Table of maximum atomic spin moments: crystals of space group I-42m

We ran r2SCAN calculations in VASP 6.6.1 for 16 crystals of space group I-42m, and the table shows the resulting maximum atomic spin moments. Structure relaxation was done in an earlier step, using PBE+U. The mean atomic mass column needs no calculation of its own, since the formula fixes it.

<table>
<tr><th>crystal</th><th>mean atomic mass (u)</th><th>max. spin moment of an atom (μB)</th></tr>
<tr><td>LuNi2F8</td><td>40.4</td><td>2.01</td></tr>
<tr><td>SrCo2B2O6</td><td>29.4</td><td>2.66</td></tr>
<tr><td>Mg2VF8</td><td>22.9</td><td>0.99</td></tr>
<tr><td>YNi2F8</td><td>32.6</td><td>2.01</td></tr>
<tr><td>NaFe3F10</td><td>27.2</td><td>4.28</td></tr>
<tr><td>ScNi2F8</td><td>28.6</td><td>2.02</td></tr>
<tr><td>LaCo2F8</td><td>37.2</td><td>3.05</td></tr>
<tr><td>LaMn2F8</td><td>36.4</td><td>4.22</td></tr>
<tr><td>KNi3F10</td><td>28.9</td><td>2.13</td></tr>
<tr><td>LuCo2F8</td><td>40.4</td><td>3.03</td></tr>
<tr><td>RbFe3F10</td><td>31.6</td><td>4.28</td></tr>
<tr><td>Zn3Fe4O6F6</td><td>33.1</td><td>3.89</td></tr>
<tr><td>YCo2F8</td><td>32.6</td><td>3.03</td></tr>
<tr><td>ScMn2F8</td><td>27.9</td><td>4.24</td></tr>
<tr><td>SrMn2B2O6</td><td>28.6</td><td>4.50</td></tr>
<tr><td>BaMn2Al2O6</td><td>36.1</td><td>4.49</td></tr>
</table>

Knowing the maximum atomic spin moment of a crystal here tells you little about its mean atomic mass. Averaged over the 4 crystals that contain manganese, the maximum atomic spin moment is 4.36 μB. For the remaining crystals it is 2.78 μB. Although NaFe3F10 and LaMn2F8 match closely in maximum atomic spin moment, at 4.28 μB and 4.22 μB, they differ clearly in mean atomic mass, at 27.2 u and 36.4 u. At the upper end of the maximum atomic spin moment range is SrMn2B2O6, with 4.50 μB. At the lower end is Mg2VF8, with 0.99 μB.